**Sheets that contain tin compared by layer spacing, energy above the bulk and mean nearest-neighbour distance**

For this comparison I took 9 sheets that contain tin and calculated their layer spacing, energy above the bulk and mean nearest-neighbour distance with optB88-vdW, using CP2K 2026.2.

```
crystal        form  layer spacing (Å)  energy above the bulk (J/m²)  mean nearest-neighbour distance (Å)
Si3SnPbC3  2 layers              14.69                         0.486                                 2.08
Zr2PtSnS8  2 layers               5.75                         0.388                                 2.48
TaSnS4     2 layers               5.73                         0.450                                 2.48
Hf2SnS6    2 layers               5.91                         0.386                                 2.54
ZrSnS4     2 layers               5.84                         0.424                                 2.58
HfSnSe2S2  2 layers               6.09                         0.386                                 2.58
PtSnSe4    3 layers               5.83                         0.383                                 2.60
SnS2       4 layers               5.79                         0.394                                 2.63
BaSnPCl    2 layers               8.07                         0.408                                 2.93
```

If I sort the table by layer spacing, Si3SnPbC3 comes out on top at 14.69 Å and TaSnS4 at the bottom at 5.73 Å. In this table I find no clear connection between the energy above the bulk and the layer spacing. The 6 crystals that contain sulfur have a mean layer spacing of 5.85 Å, the others one of 9.53 Å.